Table of films that contain silicon with ionisation energy, electron affinity and minimum direct gap

For 11 films that contain silicon I calculated the ionisation energy, electron affinity and minimum direct gap with r2SCAN+rVV10, using the unnamed plane-wave code, and collected the results in the table below.

```
crystal         crystal structure             film  ionisation energy (eV)  electron affinity (eV)  minimum direct gap (eV)
SiGeN2O(010)                   Cm            4.5 Å                    6.53                     5.3                    1.267
SiGeO4(110)                I4_1md            6.5 Å                    8.90                     5.1                    3.808
WSiC2(11-20)                 P3m1            7.7 Å                    4.87                     4.7                    0.273
Si3PbC4(11-20)               P3m1            8.1 Å                    4.36                     4.0                    0.424
Si5C(100)                   I-4m2  7.1 Å, H-capped                    4.20                     3.9                    0.338
Si5Ge(11-20)                 P3m1  7.8 Å, H-capped                    4.82                     3.4                    1.404
Si2Ge(11-20)                 P3m1  7.8 Å, H-capped                    4.76                     3.3                    1.421
ThHfSi2O8(100)              I-4m2            3.4 Å                    7.25                     3.1                    4.271
Si2Sn(11-20)                 P3m1  4.1 Å, H-capped                    5.15                     2.9                    2.241
Sr3SiO(100)                  Pnma           14.1 Å                    1.91                     1.7                    0.192
Y2Si2O7(110)                 C2/m           10.7 Å                    6.51                     1.7                    4.806
```

There is a general tendency for the ionisation energy to be higher when the minimum direct gap is larger, but it is a tendency, not a strict rule. Compare Si3PbC4(11-20) with WSiC2(11-20). Although Si3PbC4(11-20) has the larger minimum direct gap, 0.424 eV against 0.273 eV, its ionisation energy of 4.36 eV is lower than that of WSiC2(11-20), 4.87 eV. If you take the 3 entries that contain carbon, their minimum direct gap averages 0.345 eV. For the others the average is 2.426 eV. Of all the entries, Sr3SiO(100) has the smallest minimum direct gap (0.192 eV), while Y2Si2O7(110) has the largest (4.806 eV).